## Calculated mean nearest-neighbour distance, density and density of states near the Fermi level of crystals that contain carbon

This table holds calculated values of the mean nearest-neighbour distance, density and density of states near the Fermi level for 10 crystals that contain carbon. All calculations used r2SCAN+rVV10 and were run in VASP 6.6.1.

```
crystal	mean nearest-neighbour distance (Å)	density (g/cm³)	DOS within 0.2 eV of the Fermi level (states/eV per atom)
Ta2VC3 (P-6)	2.11	11.148	0.42
ZrHf2C2N (P3m1)	2.29	10.945	0.15
Nb2V2MoC5 (R-3m)	2.15	7.276	0.51
GeSnC (P-3m1)	2.07	6.168	0.11
VC (rock salt)	2.07	5.887	0.54
Ti2Te2C (I4/mmm)	2.38	5.314	0.72
SiGe8C (Imm2)	2.33	5.133	0.05
SiGe2C (P-4m2)	2.15	4.687	0.04
CaGa2C2 (P2/m)	2.10	4.648	0.30
CO (zinc blende)	1.87	2.299	0.25
```

The density of states near the Fermi level ranges from 0.04 states/eV per atom for SiGe2C to 0.72 states/eV per atom for Ti2Te2C. Sorting by the density does not put the density of states near the Fermi level in any recognisable order here. The 3 crystals that contain germanium have a mean density of states near the Fermi level of 0.07 states/eV per atom, the others one of 0.41 states/eV per atom.